Mean nearest-neighbour distance, bulk modulus, effective electron mass and Debye temperature for a set of crystals of space group Fm-3m

So far, 11 crystals of space group Fm-3m have been calculated with PBEsol in VASP, and their mean nearest-neighbour distance, bulk modulus, effective electron mass and Debye temperature are listed in the table. Some of these crystals exist only on paper, and calculations like these do not tell whether all of them can be made.

```
crystal    mean nearest-neighbour distance (Å)  bulk modulus (GPa)  electron mass (mₑ)  elastic Debye temperature (K)
Ca2FeH6                                  1.782                64.0                 1.0                          638.5
Mg2FeH6                                  1.705                84.6                 0.9                          813.5
Ca2NbAlO6                                2.047               186.0                 0.8                          734.0
BaCaTi2O6                                2.122               184.0                 0.5                          684.5
Ca2TiMnO6                                2.025               195.7                 0.5                          763.2
Sr6HfO8                                  2.331                94.0                 0.5                          424.6
Li3Sb                                    2.811                34.1                 0.4                          361.5
NbVAg2O6                                 2.049               212.7                 0.3                          496.5
K2TaBiO6                                 2.172               151.8                 0.3                          527.9
K2NbBiO6                                 2.169               147.6                 0.3                          565.6
CsKCd2Cl6                                2.807                35.8                 0.2                          225.2
```

The highest Debye temperature in the table belongs to Mg2FeH6, at 813.5 K, and the lowest to CsKCd2Cl6, at 225.2 K. As a rule, a higher Debye temperature goes along with a smaller mean nearest-neighbour distance in this table. Against this trend, Ca2NbAlO6 has a higher Debye temperature than Ca2FeH6 (734.0 K and 638.5 K), but its mean nearest-neighbour distance of 2.047 Å is larger than the 1.782 Å of Ca2FeH6.